This table holds calculated mean nearest-neighbour distance and Fermi velocity for 7 elemental crystals. The calculations used rev-vdW-DF2 as implemented in Quantum ESPRESSO 7.5.

| crystal | structure | mean nearest-neighbour distance (Å) | mean Fermi velocity (×10⁵ m/s) |
|---|---|---|---|
| Ge | R-3m | 2.4998 | 7.3 |
| Cu | fcc | 2.5349 | 11.0 |
| Ru | hcp | 2.6457 | 6.4 |
| Ag | fcc | 2.9030 | 14.1 |
| Cd | I4/mmm | 2.9318 | 14.0 |
| Bi | Pm-3m | 3.2596 | 16.5 |
| In | I4/mmm | 3.3330 | 14.3 |

A higher Fermi velocity mostly goes with a larger mean nearest-neighbour distance in this table. Ge has a higher Fermi velocity than Ru (7.3 ×10⁵ m/s against 6.4 ×10⁵ m/s). Its mean nearest-neighbour distance is nevertheless smaller: 2.4998 Å against 2.6457 Å. Ru sits at the bottom in Fermi velocity with 6.4 ×10⁵ m/s. Bi sits at the top with 16.5 ×10⁵ m/s.